For this exercise we took 11 point defects in crystals that contain silicon and calculated their maximum gap near the Fermi level and maximum atomic spin moment with HSE06@PBE, using GPAW. The results are in the table. The structures used here came from an earlier relaxation with PBE.

```
crystal   crystal structure                                      defect  max. gap near the Fermi level (eV)  max. spin moment of an atom (μB)
SiO2                     C2  Si vacancy (site 3 of 4), cell of 23 atoms                                 3.5                              0.46
SnSiO4                 Cmmm                   P-doped, cell of 24 atoms                                 1.8                              0.29
Y2SiGeO7                 Cm                   F-doped, cell of 33 atoms                                 3.6                              0.16
MgSiN2               Pna2_1   N vacancy (site 2 of 2), cell of 31 atoms                                 2.1                              0.14
Si3GeO8                 P-4                  Ga-doped, cell of 24 atoms                                 4.5                              0.26
Si2N2O               Cmc2_1                  Sb-doped, cell of 30 atoms                                 2.3                              0.19
Si2GeN4                  Pm                                     6.25% C                                 2.4                              0.23
WSiO4                 I-4m2                  Sb-doped, cell of 24 atoms                                 1.6                              0.59
Si4SnC5                P3m1            C interstitial, cell of 31 atoms                                 1.2                              0.24
Si3N4                P6_3/m                                     6.25% C                                 3.1                              0.23
Si3Ge3N8                 Cc                  Sb-doped, cell of 28 atoms                                 1.7                              0.16
```

Looking down the maximum atomic spin moment column, we found the largest value for Sb-doped WSiO4 (0.59 μB) and the smallest for the N vacancy in MgSiN2 (0.14 μB). In this set of crystals, the maximum atomic spin moment told us little about the maximum gap near the Fermi level. We saw no clear pattern between them. Among the crystals, 5 contain nitrogen. Their mean maximum atomic spin moment was 0.19 μB, while the others had a mean maximum atomic spin moment of 0.33 μB.